### Calculated mean nearest-neighbour distance and formation energy for crystals of space group I4/mmm

PBEsol calculations in Quantum ESPRESSO gave the mean nearest-neighbour distance and formation energy listed here for 10 crystals of space group I4/mmm.

```
crystal	mean nearest-neighbour distance (Å)	formation energy (eV/atom)
Rb5Sr2Bi3	3.66	-0.5328
CsSc2P2	2.86	-0.9869
Pb4Sb2O	2.72	-0.2384
Ti4AlCu3	2.70	-0.1475
GaRu3	2.62	0.0187
V4Au5	2.61	0.0099
Fe2CoNi	2.47	-0.0016
InO	2.19	-1.3968
TiTa2Mo2C5	2.14	-0.4575
Zn2CdO3	2.10	-1.1850
```

The formation energy ranged from −1.3968 eV/atom for InO to 0.0187 eV/atom for GaRu3. In this set, mean nearest-neighbour distance and formation energy appeared unrelated. Of the crystals listed, 3 contain oxygen. Their mean formation energy was −0.9401 eV/atom, that of the others −0.2997 eV/atom.